For 20 crystals of three elements, volume per atom, formation energy, maximum zone-centre phonon frequency without LO shift and density were computed at the MACE-MPA-0 level using MACE 0.3.16 and are summarized in the table.

| crystal | structure | volume per atom (Å³) | formation energy (eV/atom) | max. phonon at Γ, no LO shift (cm⁻¹) | density (g/cm³) |
|---|---|---|---|---|---|
| HfTa2C3 | I4/mmm | 11.57 | -0.81 | 640.3 | 13.79 |
| MgZrN2 | R-3m | 11.67 | -1.37 | 581.7 | 5.11 |
| HfTa3O8 | Cmmm | 10.55 | -2.81 | 591.9 | 11.14 |
| Li8SO3 | P-42m | 14.82 | -1.48 | 763.8 | 1.27 |
| Al2Co3Au3 | Fmmm | 14.30 | -0.09 | 272.2 | 11.93 |
| KCuO | half-Heusler | 17.32 | -0.22 | 261.2 | 3.79 |
| SiGe2P4 | P2_1/m | 22.58 | 0.15 | 451.8 | 3.12 |
| In3Sb2As | Imm2 | 33.94 | -0.15 | 197.8 | 5.41 |
| Al3InO6 | R3 | 9.70 | -2.75 | 691.8 | 4.99 |
| MgCdTe2 | R3m | 35.66 | -0.69 | 229.8 | 4.56 |
| SrCuSb | P6_3/mmc | 26.34 | -0.71 | 162.2 | 5.73 |
| Ga5SbP4 | Imm2 | 22.39 | -0.35 | 352.7 | 4.41 |
| Ir8Si7Ge | R3 | 13.37 | -0.54 | 390.9 | 14.02 |
| CoCu2Ag | Cmmm | 13.38 | 0.26 | 231.4 | 9.12 |
| SrAg2O2 | I4_1/amd | 17.61 | -1.26 | 514.2 | 6.32 |
| MnFe4Co3 | Cmmm | 11.60 | 0.01 | 261.6 | 8.15 |
| TiMoGe | I4/mmm | 15.86 | -0.46 | 243.7 | 7.55 |
| ZnNiRu2 | P4/mmm | 13.06 | 0.20 | 206.6 | 10.37 |
| MnMoSi2 | P2_1 | 13.56 | -0.41 | 419.1 | 6.34 |
| ScTaO4 | I4_1/a | 11.23 | -3.29 | 780.4 | 7.14 |

The highest maximum zone-centre phonon frequency without LO shift is found for ScTaO4, the lowest maximum zone-centre phonon frequency without LO shift for SrCuSb. A higher formation energy is mostly accompanied by a lower maximum zone-centre phonon frequency without LO shift. For SiGe2P4 and SrCuSb the trend does not hold: SiGe2P4 has the higher formation energy (0.15 eV/atom, -0.71 eV/atom for SrCuSb), and its maximum zone-centre phonon frequency without LO shift of 451.8 cm⁻¹ is higher than the 162.2 cm⁻¹ of SrCuSb.